For this exercise, the degrees of spin polarisation near the Fermi level of 14 crystals that contain platinum were calculated with r2SCAN, using VASP 6.6.1, and collected in the table below. The calculations started from structures that had been relaxed with PBEsol. The column for mean atomic mass did not come from the calculations. It was worked out from the formula.

```
crystal             degree of spin polarisation (%)  mean atomic mass (u)
Nb2Co3Pt3 (P-4m2)                                17                 118.5
Mn2CoNi4Pt (Pmm2)                                31                  74.8
Ni3PdPt4 (P4mm)                                  42                 132.9
Co3Ni3PtW (P-4m2)                                46                  91.5
CoPt2 (I4/mmm)                                   52                 149.7
Fe2Co5Pt3 (P3m1)                                 56                  99.2
FeCoNi3Pt3 (P-4m2)                               62                 109.5
FeCoPt2 (Heusler)                                63                 126.2
Co4PdPt2Rh (P2/m)                                64                 104.4
CoNi2Pt2 (Imm2)                                  67                 113.3
Fe3Co2Pt (P-3m1)                                 68                  80.1
Co2PdPt (P2_1/m)                                 70                 104.8
Co2Ni5Pt (P4/mmm)                                72                  75.8
NiPt (Pmmn)                                      72                 126.9
```

Comparing the columns for mean atomic mass and degree of spin polarisation near the Fermi level revealed no clear tendency in either direction. A useful comparison was that of Mn2CoNi4Pt with Co2Ni5Pt. Their mean atomic masses of 74.8 u and 75.8 u were almost equal, while their degrees of spin polarisation near the Fermi level of 31 % and 72 % were not. Whether all of these crystals can actually be made was not settled by the calculations, and some of them exist only on paper.